**Computed work function and density of states near the Fermi level of films with (10-10) faces that contain rhodium**

Using PBEsol in Quantum ESPRESSO, we computed the work function and density of states near the Fermi level of 6 films with (10-10) faces that contain rhodium. The table summarizes these results.

| crystal | crystal structure | film | work function (eV) | DOS within 0.2 eV of the Fermi level (states/eV per atom) |
|---|---|---|---|---|
| PtRh(10-10) | R-3m | 3.9 Å | 5.375 | 1.9 |
| RhB(10-10) | NiAs type | 8.7 Å | 4.436 | 0.2 |
| CoRh(10-10) | NiAs type | 4.5 Å | 5.141 | 1.3 |
| K2RhF6(10-10) | – | 10 Å, K at the surface | 5.311 | 0.8 |
| CsKRhF6(10-10) | – | 10 Å, Cs at the surface | 4.441 | 0.8 |
| RhPb(10-10) | P6/mmm | 11.4 Å | 4.186 | 0.6 |

In most cases, the crystals with a higher density of states near the Fermi level also have a larger work function. CoRh(10-10) and K2RhF6(10-10) run against this trend. CoRh(10-10) has the higher density of states near the Fermi level (1.3 states/eV per atom against 0.8 states/eV per atom). Yet its work function is smaller (5.141 eV against 5.311 eV). The work function spans from 4.186 eV for RhPb(10-10) to 5.375 eV for PtRh(10-10).